We list below the change in volume per atom and gap between filled and empty levels of 6 point defects in crystals that contain zinc. None of these numbers is measured: all come from BEEF-vdW calculations run in VASP 6.6.1.

| crystal | crystal structure | defect | change in volume (%) | gap between filled and empty levels (eV) |
|---|---|---|---|---|
| ZnS | R3m | 20% Sb | 7.6 | 0.000 |
| ZnSiO3 | R-3 | In-doped, cell of 40 atoms | 4.0 | 0.000 |
| ZnO | wurtzite | Te-doped, cell of 36 atoms | 3.5 | 0.000 |
| ZnCu2GeS4 | I-42m | Si-doped, cell of 40 atoms | -0.8 | 0.489 |
| ZnTe | zinc blende | C-doped, cell of 32 atoms | -1.7 | 1.103 |
| Cu2ZnSnS4 | I-4 | Be-doped, cell of 32 atoms | -2.1 | 0.254 |

On the whole, the change in volume per atom is smaller where the gap between filled and empty levels is larger, although this is a tendency and not a strict rule. Si-doped ZnCu2GeS4 and Be-doped Cu2ZnSnS4 go against the tendency. Although the gap between filled and empty levels of Si-doped ZnCu2GeS4 is larger (0.489 eV versus 0.254 eV), its change in volume per atom is larger than that of Be-doped Cu2ZnSnS4 (-0.8 % versus -2.1 %).